# Results for selenium-doped crystals: distance to the site's neighbours, change in volume per atom and gap between filled and empty levels

This page gives calculated distance to the site's neighbours, change in volume per atom and gap between filled and empty levels for 8 selenium-doped crystals. The calculations were done in CP2K at the PBEsol level.

```
crystal,crystal structure,defect,mean distance to neighbours (Å),change in volume (%),gap between filled and empty levels (eV)
CdSnAs2,P-4m2,"Se-doped, cell of 32 atoms",2.75,0.52,0.00
InSb,zinc blende,"Se-doped, cell of 32 atoms",2.81,-0.28,0.00
NbFeSb,half-Heusler,"Se-doped, cell of 24 atoms",2.48,-1.47,0.00
GaIn4SbP4,R3m,"Se-doped, cell of 30 atoms",2.70,1.83,0.00
CdHgS2,P6_3mc,"Se-doped, cell of 32 atoms",2.64,0.83,0.04
ZrHfSn2S8,C2/m,"Se-doped, cell of 24 atoms",2.73,0.80,0.10
VAg3Te4,P-43m,"Se-doped, cell of 32 atoms",2.53,-1.01,0.41
BaI2,P-62m,"Se-doped, cell of 27 atoms",3.26,-0.78,0.57
```

The 3 crystals that contain antimony have a mean gap between filled and empty levels of 0.00 eV, the others one of 0.22 eV. There is no clear pattern linking the gap between filled and empty levels to the change in volume per atom in this table.